The table below holds 11 crystals of space group R-3m. Its columns give the density, effective electron mass and effective hole mass. The values come from calculations with r2SCAN in the unnamed code.

```
crystal    density (g/cm³)  electron mass (mₑ)  hole mass (mₑ)
LiCuCl2              3.530                 0.4             2.0
KAsO2                4.248                 0.4             1.9
MgCN2                2.459                 0.9             1.2
Si5PbN8              5.811                 0.3             1.0
LiInAg6O4            6.409                 0.3             0.8
ZrSi5N8              4.416                 0.5             0.7
Sc2AlInN4            5.469                 0.6             0.7
HgPb3Se4             8.468                 0.2             0.5
Y4InN5               6.308                 0.4             0.5
AlGaAu2O4            9.946                 0.5             0.4
Ga4C3                6.060                 0.2             0.4
```

Look at the density and the effective hole mass side by side. Where the density is higher, the effective hole mass is mostly smaller. One exception is Si5PbN8 against ZrSi5N8. Si5PbN8 has the higher density (5.811 g/cm³ against 4.416 g/cm³). Yet its effective hole mass is larger: 1.0 mₑ against 0.7 mₑ. AlGaAu2O4 has the highest density here, 9.946 g/cm³. MgCN2 has the lowest, 2.459 g/cm³.